# Calculated defect formation energy and maximum shift of a host atom of point defects in crystals that contain titanium

The table below lists the defect formation energy and maximum shift of a host atom of 14 point defects in crystals that contain titanium, all calculated with PBE in Quantum ESPRESSO.

\begin{tabular}{lrrrr}
\hline
crystal & crystal structure & defect & defect formation energy (eV) & max. shift of a host atom (Å) \\
\hline
HfTi2N3 & Immm & N vacancy (site 1 of 2), cell of 29 atoms & 2.6 & 0.08 \\
Ti4AlInC2 & P-6m2 & Al-on-Ti antisite (site 1 of 2), cell of 32 atoms & 1.9 & 0.03 \\
TiMoC2 & R-3m & Mo-on-Ti antisite, cell of 28 atoms & 2.3 & 0.04 \\
ZrTiH2 & P-4m2 & H vacancy (next to 4 Ti), cell of 31 atoms & 0.9 & 0.09 \\
Ti3TlN & Pm-3m & N vacancy, cell of 34 atoms & 3.7 & 0.04 \\
BaSrTi2O6 & R3m & Sr interstitial, cell of 31 atoms & 4.3 & 1.11 \\
ZrTiC2 & R-3m & O interstitial, cell of 29 atoms & 1.1 & 0.22 \\
Ti3Co20B6 & Fm-3m & B-on-Co antisite (14-fold site), cell of 29 atoms & 1.0 & 0.11 \\
Ti & hcp & C interstitial, cell of 37 atoms & -1.7 & 0.05 \\
Ti8Si7Ge & P2/m & Ge-on-Si antisite (site 2 of 5), cell of 32 atoms & 0.2 & 0.08 \\
TiPtSi & I-4m2 & Pt vacancy, −0.8\% biaxial strain in the (001) plane, cell of 23 atoms & 3.3 & 0.29 \\
TiSiC2 & P6\_3mc & C interstitial, cell of 33 atoms & 1.6 & 0.51 \\
BaTiO3 & P4mm & Ti interstitial, −1\% biaxial strain in the (001) plane, cell of 41 atoms & 3.8 & 0.57 \\
Ti2CN & R-3m & Ti vacancy (next to 6 C), cell of 31 atoms & 7.6 & 0.07 \\
\hline
\end{tabular}

The highest defect formation energy in the table belongs to the Ti vacancy in Ti2CN (7.6 eV), the lowest to the C interstitial in Ti (-1.7 eV). Knowing the defect formation energy of a crystal in this table tells us little about its maximum shift of a host atom. The mean defect formation energy is 4.6 eV for the 3 crystals that contain nitrogen and 1.7 eV for all other crystals in the table.

All defects are taken to be neutral. Their energies are given for atoms exchanged with the pure elements.